Comparing formation energy, band gap and mean nearest-neighbour distance in crystals that contain magnesium

The table below collects the formation energy, band gap and mean nearest-neighbour distance for 10 crystals that contain magnesium, computed with PBEsol in SIESTA 5.4.2. The mean atomic mass column isn't a calculated result, since it simply follows from the formula.

| crystal | structure | formation energy (eV/atom) | band gap (eV) | mean atomic mass (u) | mean nearest-neighbour distance (Å) |
|---|---|---|---|---|---|
| Li3Mg5 | P3m1 | -0.0197 | 0.0 | 17.8 | 3.07 |
| Mg3Cu3Ag2 | C222 | -0.0451 | 0.0 | 59.9 | 2.68 |
| La2Mg3Cd5 | Amm2 | -0.1664 | 0.0 | 91.3 | 2.89 |
| MgH2 | rutile | -0.2571 | 3.4 | 8.8 | 1.93 |
| MgZnCdPbTe4 | Cm | -0.3595 | 1.3 | 115.0 | 2.76 |
| Mg6AsP3 | R-3m | -0.4207 | 0.5 | 31.4 | 2.61 |
| MgScAu2 | Heusler | -0.8016 | 0.0 | 115.8 | 2.86 |
| MgS | NiAs type | -1.5858 | 3.3 | 28.2 | 2.61 |
| MgZn4O5 | R-3m | -1.7634 | 1.5 | 36.6 | 2.13 |
| MgF2 | fluorite | -3.5612 | 6.1 | 20.8 | 2.15 |

Look at MgZn4O5 and MgF2. Their mean nearest-neighbour distance is nearly the same (2.13 Å, 2.15 Å), but the band gap is not: 1.5 eV for MgZn4O5, 6.1 eV for MgF2. Broadly, crystals with a larger mean nearest-neighbour distance have a smaller band gap, though not every pair follows this. Take MgZnCdPbTe4 and Mg3Cu3Ag2, though. The mean nearest-neighbour distance of MgZnCdPbTe4 is larger, 2.76 Å to 2.68 Å, but its band gap, at 1.3 eV, is larger than the 0.0 eV of Mg3Cu3Ag2.